**Band gaps in crystals of two elements**

Below are band gaps for 10 crystals of two elements. The values come from LDA calculations run in PySCF 2.15.1. Geometries were taken from rev-vdW-DF2 relaxations done before these calculations. No calculation went into the mean atomic mass. It is taken from the formula.

```
crystal    structure  band gap (eV)  mean atomic mass (u)
ReTe2           Pa-3            0.0                 147.1
CoTe2           Pnnm            0.0                 104.7
CrS2       CdI2 type            0.0                  38.7
PbSe     zinc blende            0.3                 143.1
GaN            P-6m2            1.3                  41.9
GaN         P6_3/mmc            1.3                  41.9
SiC         wurtzite            2.3                  20.0
PbCl2         P6_3mc            2.7                  92.7
BN              Fmm2            3.3                  12.4
GeH4      P2_12_12_1            6.1                  15.3
```

Mean atomic mass and band gap tend to move in opposite directions. A higher mean atomic mass usually comes with a smaller band gap. The tendency does not always hold. For PbCl2, the mean atomic mass is higher than for CrS2 (92.7 u against 38.7 u), and still its band gap is larger (2.7 eV against 0.0 eV).